Lattice parameter a and formation energy for a set of crystals of space group I4/mcm that contain silicon

Below, 10 crystals of space group I4/mcm that contain silicon are compared by their lattice parameter a and formation energy. Every entry is a calculated result, obtained with SevenNet-l3i5 in SevenNet.

| crystal | a (Å) | formation energy (eV/atom) |
|---|---|---|
| Hf2Si | 6.59 | −0.741 |
| NiSi2 | 5.56 | −0.245 |
| Mo5SiB2 | 6.04 | −0.444 |
| Fe5SiB2 | 5.51 | −0.430 |
| Zr2Si | 6.63 | −0.773 |
| W5SiB2 | 6.10 | −0.288 |
| Ba3SiO5 | 7.40 | −2.867 |
| Nb5SiB2 | 6.28 | −0.666 |
| Ta2Si | 6.19 | −0.561 |
| MnSi2 | 5.61 | −0.354 |

The table shows a tendency for the formation energy to decrease as the lattice parameter a increases. The tendency does not hold for W5SiB2 and Fe5SiB2: W5SiB2 has the larger lattice parameter a, 6.10 Å against 5.51 Å, but a higher formation energy, −0.288 eV/atom against −0.430 eV/atom.